The values below are calculated, not measured. They give the maximum atomic spin moment, degree of spin polarisation near the Fermi level and density of states near the Fermi level of 10 crystals of space group P3m1, from PBEsol runs in GPAW.

| crystal | max. spin moment of an atom (μB) | degree of spin polarisation (%) | DOS within 0.2 eV of the Fermi level (states/eV per atom) |
|---|---|---|---|
| InCoNi2Bi | 1.429 | 64 | 1.323 |
| Fe2NiAg | 2.589 | 60 | 0.890 |
| MnCrGeP | 0.887 | 48 | 0.889 |
| InCoAu2 | 1.514 | 64 | 0.871 |
| MnCr2CoGe2 | 2.133 | 15 | 0.865 |
| Co2AgRh | 1.815 | 24 | 0.784 |
| CoCu | 1.615 | 43 | 0.578 |
| MnWAsP | 1.868 | 1 | 0.572 |
| Ti2Si3Sn2C3 | 0.307 | 13 | 0.559 |
| Ti2MnCN2 | 1.771 | 4 | 0.529 |

Of all crystals here, InCoNi2Bi has the highest density of states near the Fermi level. Its value is 1.323 states/eV per atom. The lowest density of states near the Fermi level belongs to Ti2MnCN2, with 0.529 states/eV per atom. In most cases, a crystal with a higher density of states near the Fermi level also has a higher degree of spin polarisation near the Fermi level. This is a tendency, not a law. Compare MnCr2CoGe2 and CoCu: density of states near the Fermi level 0.865 states/eV per atom and 0.578 states/eV per atom, degree of spin polarisation near the Fermi level 15 % and 43 %. Here the crystal with the higher density of states near the Fermi level has the lower degree of spin polarisation near the Fermi level, against the trend. Compare InCoAu2 with MnCr2CoGe2. Their density of states near the Fermi level is close, 0.871 states/eV per atom and 0.865 states/eV per atom. But the degree of spin polarisation near the Fermi level is 64 % for InCoAu2 and 15 % for MnCr2CoGe2.